The density of states at the Fermi level and mean nearest-neighbour distance shown for these 6 crystals of space group Cmmm that contain platinum come from PBE calculations run in the unnamed code.

\begin{tabular}{lrr}
\hline
crystal & DOS at the Fermi level (states/eV per atom) & mean nearest-neighbour distance (Å) \\
\hline
Fe5Pt & 0.622 & 2.51 \\
Fe3Co2Pt & 0.961 & 2.50 \\
Al2GaNi2Pt & 0.379 & 2.52 \\
Al2GaPd2Pt & 0.317 & 2.65 \\
Al2GaCo2Pt & 0.334 & 2.51 \\
Al2GaPtRu2 & 0.219 & 2.59 \\
\hline
\end{tabular}

A larger mean nearest-neighbour distance mostly goes with a lower density of states at the Fermi level. Compared with Al2GaCo2Pt, Al2GaNi2Pt has the larger mean nearest-neighbour distance (2.52 Å against 2.51 Å) and still the higher density of states at the Fermi level (0.379 states/eV per atom against 0.334 states/eV per atom). Of the crystals listed, Al2GaPd2Pt has the largest mean nearest-neighbour distance, at 2.65 Å, and Fe3Co2Pt the smallest, at 2.50 Å.